Ionisation energy, minimum direct gap and electron affinity of films that contain oxygen

These 14 films that contain oxygen are listed with their ionisation energy, minimum direct gap and electron affinity, which we calculated with PBEsol in CP2K. We used structures already relaxed with r2SCAN and did not relax them again.

| crystal | crystal structure | film | ionisation energy (eV) | minimum direct gap (eV) | electron affinity (eV) |
|---|---|---|---|---|---|
| YNbO4(010) | C2/c | 16.4 Å | 7.182 | 3.412 | 3.81 |
| BaSrO2(11-20) | P-6m2 | 7.3 Å | 1.982 | 1.247 | 0.81 |
| BaTeO3(001) | P2_1/m | 20.3 Å | 5.039 | 2.699 | 2.43 |
| CaMoO4(001) | I4_1/a | 8.5 Å | 7.589 | 3.317 | 4.27 |
| Sc2HfGeO7(010) | Cm | 4.4 Å | 5.723 | 3.359 | 2.42 |
| ScTaO4(010) | P-1 | 15.3 Å | 3.698 | 2.749 | 0.95 |
| BiPO4(001) | Cmcm | 7.2 Å | 7.089 | 4.159 | 2.96 |
| ZrHfO4(010) | Pc | 5.2 Å | 7.286 | 3.994 | 3.29 |
| ZrHf3O8(100) | Cmmm | 6.8 Å | 7.431 | 3.943 | 3.49 |
| HfO2(001) | rutile | 8.0 Å | 5.226 | 3.386 | 1.90 |
| KLaTiO4(100) | P4/nmm | 9.5 Å | 4.427 | 2.536 | 1.93 |
| ZnSi2SnO6(001) | C2/c | 10.2 Å | 6.030 | 2.823 | 3.21 |
| Hf2N2O(100) | C2/m | 11.1 Å | 4.799 | 2.217 | 2.98 |
| LiNbO3(11-20) | R3c | 10.3 Å | 7.107 | 3.169 | 3.94 |

Sort by ionisation energy and the minimum direct gap mostly climbs along, though a few crystals step out of line. Compare CaMoO4(001) and BiPO4(001). The ionisation energy of CaMoO4(001) is higher (7.589 eV against 7.089 eV), but its minimum direct gap is smaller (3.317 eV against 4.159 eV). The minimum direct gap spans from BaSrO2(11-20), at 1.247 eV, to BiPO4(001), at 4.159 eV.